Table of band gap and surface energy for films with (010) faces that contain oxygen

For 9 films with (010) faces that contain oxygen I computed the band gap and surface energy using PBEsol as implemented in VASP 6.6.1. The values are collected below.

<table>
<tr><th>crystal</th><th>crystal structure</th><th>film</th><th>band gap (eV)</th><th>surface energy (J/m²)</th></tr>
<tr><td>Li2HfO3(010)</td><td>C2/c</td><td>13.4 Å</td><td>3.1</td><td>2.68</td></tr>
<tr><td>Al2SiGeO7(010)</td><td>Cm</td><td>3.9 Å</td><td>1.2</td><td>2.20</td></tr>
<tr><td>Ti2SO(010)</td><td>Imm2</td><td>6.1 Å</td><td>0.0</td><td>1.62</td></tr>
<tr><td>Na2ZnSnO4(010)</td><td>C2/m</td><td>6.3 Å</td><td>1.3</td><td>1.24</td></tr>
<tr><td>NiWO4(010)</td><td>P2/c</td><td>11.2 Å</td><td>0.3</td><td>1.21</td></tr>
<tr><td>Cd2SnO4(010)</td><td>Pbam</td><td>10.0 Å</td><td>0.7</td><td>0.93</td></tr>
<tr><td>La3YO6(010)</td><td>Cm</td><td>3.9 Å</td><td>2.9</td><td>0.89</td></tr>
<tr><td>TiTa2NbO8(010)</td><td>Imm2</td><td>6.9 Å</td><td>0.0</td><td>0.89</td></tr>
<tr><td>YTaO4(010)</td><td>P2/c</td><td>16.3 Å</td><td>4.1</td><td>0.74</td></tr>
</table>

Of all entries, Li2HfO3(010) comes out with the highest surface energy (2.68 J/m²), while YTaO4(010) has the lowest (0.74 J/m²). As far as I can tell, the surface energy and the band gap vary independently in this table.